**Results for crystals of two elements: minimum direct gaps**

Listed are 14 crystals of two elements with their minimum direct gaps, as calculated by GLLB-SC in GPAW. All calculations were performed on structures relaxed with r2SCAN. Mean atomic masses were determined from the formulae and are not outputs of the calculations.

```json
[
  {"crystal": "GaAs (wurtzite)", "mean atomic mass (u)": 72.3, "minimum direct gap (eV)": 0.96},
  {"crystal": "PbS (rock salt)", "mean atomic mass (u)": 119.6, "minimum direct gap (eV)": 1.15},
  {"crystal": "Sn3N4 (Fd-3m)", "mean atomic mass (u)": 58.9, "minimum direct gap (eV)": 1.41},
  {"crystal": "Li3Bi (Fm-3m)", "mean atomic mass (u)": 57.4, "minimum direct gap (eV)": 1.82},
  {"crystal": "RuS2 (Pa-3)", "mean atomic mass (u)": 55.1, "minimum direct gap (eV)": 2.16},
  {"crystal": "Mg2Si (antifluorite)", "mean atomic mass (u)": 25.6, "minimum direct gap (eV)": 2.53},
  {"crystal": "Al2Se3 (R3)", "mean atomic mass (u)": 58.2, "minimum direct gap (eV)": 2.74},
  {"crystal": "TlCl (CsCl type)", "mean atomic mass (u)": 119.9, "minimum direct gap (eV)": 3.89},
  {"crystal": "AgCl (rock salt)", "mean atomic mass (u)": 71.7, "minimum direct gap (eV)": 4.26},
  {"crystal": "TiO2 (P4_2/nmc)", "mean atomic mass (u)": 26.6, "minimum direct gap (eV)": 4.64},
  {"crystal": "Nb2O5 (C2/c)", "mean atomic mass (u)": 38.0, "minimum direct gap (eV)": 5.08},
  {"crystal": "AlN (zinc blende)", "mean atomic mass (u)": 20.5, "minimum direct gap (eV)": 6.42},
  {"crystal": "CsI (CsCl type)", "mean atomic mass (u)": 129.9, "minimum direct gap (eV)": 7.04},
  {"crystal": "CsBr (CsCl type)", "mean atomic mass (u)": 106.4, "minimum direct gap (eV)": 8.19}
]
```

For CsBr, a minimum direct gap of 8.19 eV is obtained, the largest in the table. The smallest, 0.96 eV, is obtained for GaAs. The minimum direct gap and the mean atomic mass do not appear to be related in any clear way here.